### Defect formation energy and maximum gap near the Fermi level computed for point defects in crystals that contain selenium

The following data cover 7 point defects in crystals that contain selenium. For each crystal they give the defect formation energy and maximum gap near the Fermi level, calculated with HSE06 in the unnamed plane-wave code.

<table>
<tr><th>crystal</th><th>crystal structure</th><th>defect</th><th>defect formation energy (eV)</th><th>max. gap near the Fermi level (eV)</th></tr>
<tr><td>Mg2SnPbSe4</td><td>Pmm2</td><td>Sn-on-Mg antisite (site 1 of 2), cell of 32 atoms</td><td>2.002</td><td>0.72</td></tr>
<tr><td>Pb7TeSeS5</td><td>R3m</td><td>Se-on-S antisite (site 3 of 5), cell of 42 atoms</td><td>-0.059</td><td>0.83</td></tr>
<tr><td>Zn3Hg2Se5</td><td>R3m</td><td>Se vacancy (site 2 of 5), cell of 29 atoms</td><td>1.765</td><td>1.11</td></tr>
<tr><td>MgZn6Te2Se5</td><td>R3m</td><td>Se vacancy (site 4 of 5), cell of 41 atoms</td><td>3.739</td><td>1.39</td></tr>
<tr><td>Ga2SeS2</td><td>I4_1md</td><td>Ga vacancy, cell of 39 atoms</td><td>3.746</td><td>1.70</td></tr>
<tr><td>Ga2Se3</td><td>I4_1md</td><td>Se vacancy (3-fold site), cell of 39 atoms</td><td>1.192</td><td>2.37</td></tr>
<tr><td>BaAl2Se2S2</td><td>Cccm</td><td>Li interstitial, cell of 43 atoms</td><td>0.946</td><td>3.46</td></tr>
</table>

The table shows no clear relation between the defect formation energy and the maximum gap near the Fermi level. Of the crystals listed, the Ga vacancy in Ga2SeS2 has the highest defect formation energy, at 3.746 eV. The lowest defect formation energy belongs to the Se-on-S antisite in Pb7TeSeS5, at -0.059 eV. Defects here are uncharged. The pure elements serve as the reservoir for atoms added or removed.